### Computed change in volume per atom and distance to the site's neighbours, point defects in crystals that contain antimony

Below are the change in volume per atom and distance to the site's neighbours for 12 point defects in crystals that contain antimony. All values are my own calculations, done with rev-vdW-DF2 in VASP.

```
crystal     crystal structure                      defect  change in volume (%)  mean distance to neighbours (Å)
GeSb4Te7                P-3m1  Sn-doped, cell of 36 atoms                -0.455                             3.14
Sb2Te2Se                  P-1  Cl-doped, cell of 30 atoms                 0.664                             3.13
GaGe2SbTe5               P3m1                    12.5% In                 0.932                             3.03
SbSeI                    Pnma                    8.33% Te                -0.609                             2.99
Sb2Se3                   Pnma  Cl-doped, cell of 40 atoms                 0.534                             2.92
BiSb3Se6                  R3m  Cd-doped, cell of 30 atoms                -1.289                             2.89
Ge2BiSbTe5               P3m1                       5% As                -2.006                             2.84
GeSb2Te3Se                R3m  As-doped, cell of 28 atoms                -2.154                             2.77
BiSbTeSe2                 R3m                      25% Ti                -1.873                             2.75
GeBiSbSe4                 R3m  Ti-doped, cell of 28 atoms                -2.190                             2.66
MnSb2Se4                 C2/m                      25% Ti                -2.122                             2.60
Sb2S3                    C2/m  Mg-doped, cell of 30 atoms                -2.765                             2.50
```

Sn-doped GeSb4Te7 has the largest distance to the site's neighbours in the table, 3.14 Å, and Mg-doped Sb2S3 has the smallest distance to the site's neighbours, 2.50 Å. On the whole, the distance to the site's neighbours is larger where the change in volume per atom is larger. GaGe2SbTe5 with 12.5% In and Sn-doped GeSb4Te7 go against this. GaGe2SbTe5 with 12.5% In has the larger change in volume per atom of the two, 0.932 % compared with -0.455 %, but its distance to the site's neighbours, 3.03 Å, is smaller than the 3.14 Å of Sn-doped GeSb4Te7. Mean distance to the site's neighbours: 2.94 Å for the 6 crystals that contain tellurium, 2.76 Å for the others.